The table lists the distance to the site's neighbours, change in volume per atom and maximum gap near the Fermi level of 13 point defects in crystals that contain silicon, as calculated with r2SCAN in VASP.

| crystal | crystal structure | defect | mean distance to neighbours (Å) | change in volume (%) | max. gap near the Fermi level (eV) |
|---|---|---|---|---|---|
| LaScSi2O7 | C2 | 14.3% N | 1.71 | 2.84 | 2.47 |
| Al2Ga2SiO8 | Cm | 12.5% N | 1.87 | 2.23 | 1.36 |
| SiGeN2O | Cc | 25% Ga | 1.88 | 3.88 | 3.60 |
| SiC | R3m | 14.3% N | 1.89 | −1.21 | 1.43 |
| Si4SnC5 | Cm | B-doped, cell of 30 atoms | 2.01 | 1.37 | 1.33 |
| Hf3Si3N8 | C2 | Ga-doped, cell of 28 atoms | 2.04 | 2.20 | 2.18 |
| SnSiO4 | Cmmm | 12.5% N | 2.06 | 1.83 | 1.90 |
| Si3Ge3N8 | P-6 | S-doped, cell of 28 atoms | 2.13 | 6.29 | 3.02 |
| Si7Sn | P-4m2 | 7.14% Ga | 2.40 | 0.82 | 0.48 |
| SiGe3 | C2/m | 4.17% Al | 2.44 | 0.21 | 0.46 |
| SiGe | P3m1 | Sb-doped, cell of 24 atoms | 2.60 | 1.98 | 0.68 |
| Si9Ge | I-4 | Bi-doped, cell of 40 atoms | 2.65 | 1.42 | 0.64 |
| Si | Cmcm | Bi-doped, cell of 60 atoms | 2.66 | 1.11 | 0.45 |

As a rule, crystals whose maximum gap near the Fermi level is larger have a smaller distance to the site's neighbours. An exception is formed by S-doped Si3Ge3N8 and Al2Ga2SiO8 with 12.5% N: S-doped Si3Ge3N8 has the larger maximum gap near the Fermi level (3.02 eV against 1.36 eV), yet its distance to the site's neighbours is larger (2.13 Å against 1.87 Å).